Each row holds one of 9 ruthenium vacancies, together with its outward shift of the neighbours, maximum shift of a host atom and defect formation energy. The values come from PBE calculations run in VASP 6.6.1.

```
crystal	crystal structure	defect	mean outward shift of neighbours (Å)	max. shift of a host atom (Å)	defect formation energy (eV)
SrRuO3	Cmcm	Ru vacancy, cell of 29 atoms	0.274	0.41	2.223
Ru5Si3	Pbam	Ru vacancy (next to 8 Ru and 6 Si), cell of 31 atoms	-0.010	0.16	1.252
AlRhRu	I4mm	Ru vacancy, cell of 26 atoms	-0.001	0.15	0.665
RuP4	P-1	Ru vacancy (site 1 of 2), cell of 29 atoms	0.012	0.14	1.947
LaRu2Si2	I4/mmm	Ru vacancy, cell of 24 atoms	-0.104	0.12	2.555
NbAlRu2	P4/mmm	Ru vacancy, cell of 31 atoms	-0.038	0.10	2.245
TaRuN	P4/nmm	Ru vacancy, cell of 23 atoms	-0.025	0.08	0.505
Al4CuRu	P4/mmm	Ru vacancy, cell of 23 atoms	-0.056	0.06	2.578
Al2NiRu	P4/mmm	Ru vacancy, cell of 31 atoms	-0.022	0.05	1.996
```

Crystals with a larger maximum shift of a host atom mostly have a larger outward shift of the neighbours as well, though the rule does not hold for every pair. For the Ru vacancy in LaRu2Si2 and the Ru vacancy in Al2NiRu the tendency is reversed: maximum shift of a host atom 0.12 Å against 0.05 Å, outward shift of the neighbours −0.104 Å against −0.022 Å, so the Ru vacancy in LaRu2Si2 has the larger maximum shift of a host atom but the smaller outward shift of the neighbours. The defects are neutral, and their energies are for atoms exchanged with the pure elements.